The following data cover 12 crystals of space group P-6m2. For each, the table gives the longitudinal speed of sound, minimum optical phonon frequency and mean nearest-neighbour distance, calculated with PET-OMat-S in UPET.

```
crystal,longitudinal speed of sound (km/s),min. optical phonon at Γ (cm⁻¹),mean nearest-neighbour distance (Å)
ScGaIn2O6,6.49,75.94,2.0591
Cr3W2N5,5.85,46.21,2.1031
BaSc2Zr,3.40,23.03,3.2158
CdNi4Ge,4.56,-67.19,2.4356
NiIr5,4.83,49.60,2.6605
Ti4AlPbC2,6.30,64.70,2.3418
ZrTaN2,6.76,143.69,2.2526
Zr5HfN6,7.15,69.03,2.2916
ZrHf3,3.87,55.10,3.1349
V2PSe,6.54,212.37,2.4313
Mg2ScSe3F,5.26,80.90,2.5820
Ni3Ge2,5.27,94.59,2.3671
```

The longitudinal speed of sound and the minimum optical phonon frequency tend to go together here. Where the longitudinal speed of sound is higher, the minimum optical phonon frequency is mostly higher as well. Compare Ti4AlPbC2 with Mg2ScSe3F: the longitudinal speed of sound of Ti4AlPbC2 is higher (6.30 km/s against 5.26 km/s), while its minimum optical phonon frequency is lower (64.70 cm⁻¹ against 80.90 cm⁻¹). This runs against the tendency. Another case that does not follow the tendency involves Zr5HfN6 and Ni3Ge2. With 7.15 km/s, the longitudinal speed of sound of Zr5HfN6 is higher than the 5.27 km/s of Ni3Ge2, while the minimum optical phonon frequency of Zr5HfN6 is lower, 69.03 cm⁻¹ against 94.59 cm⁻¹. Of the crystals listed, V2PSe has the highest minimum optical phonon frequency, at 212.37 cm⁻¹, and CdNi4Ge has the lowest minimum optical phonon frequency, at −67.19 cm⁻¹. Where the table below lists a negative phonon frequency, read it as an imaginary frequency. The structure in that row is therefore not stable in this form. It should be kept in mind that not every crystal listed here is known to be makeable. Some have so far been studied only in calculations.